# Work function and density of states near the Fermi level of films with (111) faces

This table holds 9 films with (111) faces. The work function and density of states near the Fermi level shown for each were calculated with PBE in PySCF. For the structures themselves I relied on a prior relaxation with PBEsol.

```json
[
  {"crystal": "PtSn2(111)", "crystal structure": "–", "film": "11 Å, Sn at the surface", "work function (eV)": 4.12, "DOS within 0.2 eV of the Fermi level (states/eV per atom)": 0.40},
  {"crystal": "Li2ZnCd(111)", "crystal structure": "–", "film": "8 Å, Zn at the surface", "work function (eV)": 2.67, "DOS within 0.2 eV of the Fermi level (states/eV per atom)": 0.46},
  {"crystal": "Pt(111)", "crystal structure": "fcc", "film": "11.4 Å", "work function (eV)": 5.70, "DOS within 0.2 eV of the Fermi level (states/eV per atom)": 1.99},
  {"crystal": "Ta(111)", "crystal structure": "bcc", "film": "6.6 Å", "work function (eV)": 3.85, "DOS within 0.2 eV of the Fermi level (states/eV per atom)": 1.14},
  {"crystal": "Zr(111)", "crystal structure": "fcc", "film": "5.1 Å", "work function (eV)": 4.32, "DOS within 0.2 eV of the Fermi level (states/eV per atom)": 1.91},
  {"crystal": "In4Au3Si2(111)", "crystal structure": "–", "film": "11 Å, Si at the surface", "work function (eV)": 4.72, "DOS within 0.2 eV of the Fermi level (states/eV per atom)": 0.32},
  {"crystal": "Ag(111)", "crystal structure": "fcc", "film": "9.4 Å", "work function (eV)": 4.46, "DOS within 0.2 eV of the Fermi level (states/eV per atom)": 0.29},
  {"crystal": "Al3Rh(111)", "crystal structure": "Cu3Au type", "film": "6.7 Å", "work function (eV)": 4.47, "DOS within 0.2 eV of the Fermi level (states/eV per atom)": 0.43},
  {"crystal": "Ir(111)", "crystal structure": "fcc", "film": "6.6 Å", "work function (eV)": 1.88, "DOS within 0.2 eV of the Fermi level (states/eV per atom)": 1.29}
]
```

The work function ranges from 1.88 eV for Ir(111) up to 5.70 eV for Pt(111). Among these crystals, knowing the density of states near the Fermi level tells me little about the work function.